**The gap between filled and empty levels and maximum atomic spin moment of point defects in crystals that contain gallium**

The table below lists the gap between filled and empty levels and maximum atomic spin moment of 6 point defects in crystals that contain gallium. I calculated all values with rSCAN in GPAW 26.7.0. The atomic positions and cells had been relaxed with PBEsol before I ran these calculations.

```
crystal,crystal structure,defect,gap between filled and empty levels (eV),max. spin moment of an atom (μB)
Al2GaN3,P3m1,"Al vacancy (site 2 of 2), cell of 23 atoms",0.372,0.27
GaN,wurtzite,"Ga vacancy, cell of 35 atoms",0.319,0.27
GaAl3N4,P-43m,"Si-doped, cell of 32 atoms",0.000,0.21
Ga3In2As4P,R3m,"As-on-In antisite (next to 1 As and 3 P), cell of 30 atoms",0.096,0.00
GaCuS2,I-42d,"H interstitial, cell of 33 atoms",0.081,0.20
ScAlGa2O6,R3,16.7% N,1.136,0.29
```

Of all the crystals in the table, ScAlGa2O6 with 16.7% N has the largest maximum atomic spin moment, 0.29 μB. The smallest maximum atomic spin moment, 0.00 μB, belongs to the As-on-In antisite in Ga3In2As4P. I see a general tendency for the gap between filled and empty levels to be larger when the maximum atomic spin moment is larger. It is a tendency, not a law. Si-doped GaAl3N4 and the As-on-In antisite in Ga3In2As4P break the pattern. With 0.21 μB, Si-doped GaAl3N4 has the larger maximum atomic spin moment (against 0.00 μB for the As-on-In antisite in Ga3In2As4P), while its gap between filled and empty levels of 0.000 eV is smaller than the 0.096 eV of the As-on-In antisite in Ga3In2As4P. Splitting the table in two, I get a mean maximum atomic spin moment of 0.26 μB for the 3 crystals that contain aluminium and of 0.16 μB for the rest.